**Results for crystals of space group Pmn2_1 that contain germanium: formation energy and lattice parameter a**

The table lists the formation energy and lattice parameter a of 12 crystals of space group Pmn2_1 that contain germanium, calculated with PBEsol in CP2K 2026.2. Mean atomic masses follow from the composition and are not outputs of the calculations.

```
crystal   formation energy (eV/atom)  a (Å)  mean atomic mass (u)
HfGeO4                        −2.618  3.087                    53
TiGeO4                        −2.377  2.930                    31
SiGeO4                        −2.165  2.809                    27
Pt2SiGe                       −0.594  3.664                   123
PtRuSiGe                      −0.527  3.255                    99
Pd2SiGe                       −0.525  3.496                    78
IrGeP                         −0.508  2.896                    99
CoPtSiGe                      −0.482  3.515                    89
HfNiGe2                       −0.409  3.901                    96
PtIrGe2                       −0.398  3.714                   133
NiPtGe2                       −0.386  3.664                   100
TiNiGe2                       −0.340  3.893                    63
```

Crystals with a higher formation energy tend to have a larger lattice parameter a as well. Compared with Pt2SiGe, IrGeP has a higher formation energy, −0.508 eV/atom against −0.594 eV/atom, and nevertheless a smaller lattice parameter a, 2.896 Å against 3.664 Å. The mean lattice parameter a is 2.942 Å among the 3 crystals that contain oxygen and 3.555 Å among the others.